For 7 films with (010) faces that contain oxygen, the band gap, ionisation energy and electron affinity were calculated with LDA, using SIESTA 5.4.2, and are listed in the table. All geometries had been relaxed with r2SCAN prior to the calculations reported here.

| crystal | crystal structure | film | band gap (eV) | ionisation energy (eV) | electron affinity (eV) |
|---|---|---|---|---|---|
| Ag2SO4(010) | Fddd | 11.3 Å | 1.2 | 6.334 | 5.113 |
| Zn2SiO4(010) | Pbam | 14.0 Å | 2.2 | 5.769 | 3.521 |
| HfGeN2O(010) | Cc | 12.3 Å | 2.0 | 4.894 | 2.934 |
| MgSc2GeO6(010) | P2_1/c | 10.6 Å | 3.0 | 6.539 | 3.498 |
| Nb2O5(010) | Pmmn | 19.3 Å | 1.1 | 6.024 | 4.913 |
| Au2O3(010) | Fdd2 | 9.6 Å | 0.2 | 6.906 | 6.704 |
| ZnCdO2(010) | Cm | 6.8 Å | 1.0 | 6.160 | 5.180 |

Of all entries, HfGeN2O(010) shows the smallest electron affinity, 2.934 eV, while Au2O3(010) shows the largest, 6.704 eV. As a rule, the electron affinity is smaller where the band gap is larger, though the trend is not strict. The trend does not hold for Ag2SO4(010) and Nb2O5(010). Although Ag2SO4(010) has a larger band gap (1.2 eV versus 1.1 eV), its electron affinity is larger, at 5.113 eV compared with 4.913 eV.